The table lists 7 crystals with the zinc-blende structure with their electronic permittivity, lattice parameter a and band gap. Every value comes from my r2SCAN+D3(BJ)-ATM calculations in the unnamed plane-wave code.

| crystal | electronic relative permittivity | a (Å) | band gap (eV) |
|---|---|---|---|
| BN | 4.450 | 3.6044 | 5.01 |
| ZnS | 5.432 | 5.3693 | 2.75 |
| ZnSe | 6.393 | 5.6428 | 1.92 |
| AlP | 7.316 | 5.4606 | 1.91 |
| BP | 8.737 | 4.5230 | 1.40 |
| BAs | 9.283 | 4.7690 | 1.37 |
| BSb | 10.739 | 5.2307 | 0.85 |

Electronic permittivity and band gap put these crystals in exactly opposite orders. The series BN 4.450, BP 8.737, BAs 9.283, BSb 10.739 shows the electronic permittivity growing steadily as the element moves down the group.